**Crystals that contain tin: maximum atomic spin moment, degree of spin polarisation near the Fermi level and density of states near the Fermi level**

Calculations with PBE in SIESTA 5.4.2 gave the maximum atomic spin moment, degree of spin polarisation near the Fermi level and density of states near the Fermi level of 13 crystals that contain tin, which are listed in the table. The structures used here had first been relaxed with PBEsol. Calculations of this kind do not show whether a crystal can be made, and some of the crystals here exist only on paper.

```
crystal,structure,max. spin moment of an atom (μB),degree of spin polarisation (%),DOS within 0.2 eV of the Fermi level (states/eV per atom)
Fe3Sn,P6_3/mmc,2.3,4.46,0.60
Mn6GeSnC2,P4/mmm,1.2,38.75,0.73
Ti2Si3Sn2C3,P3m1,0.5,10.10,0.55
Sr2RuSnO6,I4/m,1.3,99.86,0.48
Ti2Sn2Pb3C3,P3m1,1.8,26.48,0.73
CrSnBi2O6,R3,2.9,20.42,0.23
Ti2Ta3Sn2C3,P3m1,0.8,29.42,0.76
VSnS4,Cmmm,1.2,66.05,0.38
VGeSnC,P3m1,1.3,1.15,0.60
CoAgSn,I4/mmm,0.7,55.63,1.03
Co3NiSn2,Amm2,1.1,56.97,1.23
Cu2HgSnO4,I-42m,0.1,39.57,0.48
Fe3Sn,Fm-3m,2.6,41.45,0.82
```

In this set, the maximum atomic spin moment did not follow the density of states near the Fermi level in any clear way. Of the crystals in the table, 3 contain oxygen. Their mean density of states near the Fermi level was 0.40 states/eV per atom, against 0.74 states/eV per atom for the others.